For 15 crystals that contain tantalum, the densities of states near the Fermi level given below were calculated with MS2 using GPAW. The geometries come from an earlier relaxation with r2SCAN. The mean atomic mass was obtained from the chemical formula rather than from the calculations.

\begin{tabular}{lrr}
\hline
crystal & mean atomic mass (u) & DOS within 0.2 eV of the Fermi level (states/eV per atom) \\
\hline
TaFePb2O6 (Pmm2) & 74.7 & 0.07 \\
TaNbGa6 (P4/mmm) & 86.5 & 0.15 \\
TaSiGe (F222) & 93.9 & 0.26 \\
TaNbC (P3m1) & 95.3 & 0.27 \\
NaTaAs2 (R-3m) & 88.4 & 0.35 \\
TaNbVC2 (R3m) & 69.8 & 0.37 \\
TaPt (P4/mmm) & 188.0 & 0.55 \\
Ta3Ge2PbC2 (Cmm2) & 114.9 & 0.60 \\
HfTaSi (P3\_212) & 129.2 & 0.65 \\
Ta3As5 (P4/mmm) & 114.7 & 0.71 \\
TaPd (P4/mmm) & 143.7 & 0.74 \\
Ta3Ge5 (P4/mmm) & 113.2 & 0.77 \\
TaCu (P4/nmm) & 122.2 & 0.89 \\
Ta2Ru (I4/mmm) & 154.3 & 0.91 \\
Ta3Cu (Cu3Au type) & 151.6 & 1.13 \\
\hline
\end{tabular}

Ta3Cu has the highest density of states near the Fermi level in the table, 1.13 states/eV per atom, and TaFePb2O6 the lowest, 0.07 states/eV per atom. Comparing any two crystals, the one with the higher density of states near the Fermi level usually has the higher mean atomic mass too. For Ta3Ge5 and TaPt, the density of states near the Fermi level is 0.77 states/eV per atom and 0.55 states/eV per atom, and the mean atomic mass is 113.2 u and 188.0 u. Here the crystal with the higher density of states near the Fermi level has the lower mean atomic mass, against the tendency. Of the crystals listed, 3 contain niobium. Their mean density of states near the Fermi level is 0.26 states/eV per atom, compared with 0.64 states/eV per atom for the others.